# The basal-plane Drude plasma energy, basal-plane product of resistivity and mean free path and mean nearest-neighbour distance of crystals of space group P4mm that contain ruthenium

We calculated the basal-plane Drude plasma energy, basal-plane product of resistivity and mean free path and mean nearest-neighbour distance for 9 crystals of space group P4mm that contain ruthenium with r2SCAN in the unnamed plane-wave code, and the results are listed below. Calculations of this kind say nothing about whether each of these crystals can be made, and some of them exist only on paper.

| crystal | basal-plane Drude plasma energy (eV) | basal-plane product of resistivity and mean free path (×10⁻¹⁶ Ω m²) | mean nearest-neighbour distance (Å) |
|---|---|---|---|
| TaNbRu3W | 5.4 | 8.291 | 2.6730 |
| CuRuMo2 | 4.1 | 9.817 | 2.6270 |
| NbAlRhRu | 5.0 | 10.391 | 2.6132 |
| Ti2CuRu | 3.8 | 11.154 | 2.5753 |
| TiAgRuW | 4.1 | 11.862 | 2.6725 |
| NbCuRhRu | 4.4 | 12.531 | 2.6250 |
| Ni2Ru2SiGe | 3.2 | 17.521 | 2.3613 |
| TaAl3Ru2 | 3.3 | 18.185 | 2.5773 |
| NiRuSi2 | 2.9 | 22.763 | 2.3280 |

Of all the crystals in the table, TaNbRu3W has the largest mean nearest-neighbour distance, 2.6730 Å, and NiRuSi2 has the smallest, 2.3280 Å. Crystals with a higher basal-plane Drude plasma energy mostly have a larger mean nearest-neighbour distance as well. The trend is not followed by NbAlRhRu and TiAgRuW. The basal-plane Drude plasma energy of NbAlRhRu is higher (5.0 eV, against 4.1 eV for TiAgRuW), while the mean nearest-neighbour distance of NbAlRhRu, at 2.6132 Å, is smaller than the 2.6725 Å of TiAgRuW.